Calculations with BEEF-vdW in VASP 6.6.1 gave the effective electron mass and formation energy of the 7 crystals that contain nitrogen listed here.

| crystal | structure | electron mass (mₑ) | formation energy (eV/atom) |
|---|---|---|---|
| Y2TaN3O | Immm | 0.245 | -1.7086 |
| Lu2TaN3O | Immm | 0.236 | -1.5843 |
| ZnBeGe2N4 | I-4 | 0.240 | -0.3325 |
| MgSn3C4N8 | R-3m | 0.624 | -0.0440 |
| ZnCN2 | R-3m | 0.628 | -0.0216 |
| ZnCdC2N4 | R-3m | 0.642 | 0.0348 |
| ZnCdC2N4 | P-3m1 | 0.661 | 0.0350 |

A larger effective electron mass mostly went together with a higher formation energy. An exception was Y2TaN3O: its effective electron mass of 0.245 mₑ was larger than the 0.236 mₑ of Lu2TaN3O, yet its formation energy, -1.7086 eV/atom, was lower than that of Lu2TaN3O, -1.5843 eV/atom. With an effective electron mass of 0.236 mₑ, Lu2TaN3O was close to ZnBeGe2N4 (0.240 mₑ), but its formation energy of -1.5843 eV/atom differed clearly from the -0.3325 eV/atom of ZnBeGe2N4.